The table below lists the maximum atomic spin moment, mean nearest-neighbour distance and surface energy of 6 films with (001) faces. I calculated all values with r2SCAN in the unnamed plane-wave code.

| crystal | crystal structure | film | max. spin moment of an atom (μB) | mean nearest-neighbour distance (Å) | surface energy (J/m²) |
|---|---|---|---|---|---|
| NbNiO4(001) | P2/c | 7.5 Å | 0.889 | 1.86 | 1.3 |
| Ni(001) | fcc | 21.1 Å | 0.870 | 2.44 | 2.6 |
| FeNi(001) | Pmma | 4.3 Å | 3.153 | 2.40 | 2.1 |
| Zn2CuAs2O8(001) | P-1 | 6.3 Å | 0.675 | 1.74 | 0.4 |
| Sr2VO4(001) | I4/mmm | 18.8 Å | 0.806 | 2.11 | 0.7 |
| Nb2Cu3O8(001) | P-1 | 17.3 Å | 0.682 | 1.89 | 1.0 |

As a rule, where the maximum atomic spin moment is larger, the surface energy is higher too. Among the exceptions I count NbNiO4(001) and Ni(001). Here the crystal with the larger maximum atomic spin moment, NbNiO4(001) (0.889 μB against 0.870 μB), has the lower surface energy (1.3 J/m² against 2.6 J/m²).